### Computed band gaps for crystals that contain cadmium

Using VASP at the mBJ level, I obtained the band gaps for 13 crystals that contain cadmium, as tabulated below. The structures used here had been relaxed beforehand with PBE, a different method. Unlike the other columns, the mean atomic mass requires no calculation and is derived from the formula alone.

| crystal | structure | mean atomic mass (u) | band gap (eV) |
|---|---|---|---|
| In2CdTe4 | I-4 | 121.78 | 1.53 |
| CdHgTeS | R3m | 118.16 | 0.55 |
| Cd2Hg2TeSeS2 | Pm | 112.09 | 0.59 |
| Cd5Te3Se2 | R3m | 110.28 | 1.28 |
| Cd2TeSe | P3m1 | 107.85 | 1.36 |
| ZnCdTeSe | R3m | 96.09 | 1.84 |
| MgCd5Te3S3 | Pm | 88.78 | 1.76 |
| Cd5TeSeS3 | Imm2 | 86.48 | 1.62 |
| ZrHfCd2O6 | R3 | 59.05 | 4.26 |
| CdSnO3 | Cm | 55.82 | 2.12 |
| HfTiCd2O6 | R3 | 54.72 | 3.63 |
| CdF2 | Pnma | 50.14 | 6.15 |
| Cd2SO4 | P2/c | 45.84 | 2.85 |

Crystals with a higher mean atomic mass tend to have a smaller band gap. Compare In2CdTe4 and Cd2Hg2TeSeS2. The mean atomic mass of In2CdTe4 is higher (121.78 u against 112.09 u), but its band gap is larger (1.53 eV against 0.59 eV), contrary to the tendency.

The tendency fails as well for ZnCdTeSe against Cd5TeSeS3: the mean atomic mass is higher for ZnCdTeSe (96.09 u vs. 86.48 u), but the band gap of ZnCdTeSe is larger (1.84 eV vs. 1.62 eV). The 8 crystals that contain tellurium have a mean band gap of 1.32 eV, against 3.80 eV for the rest.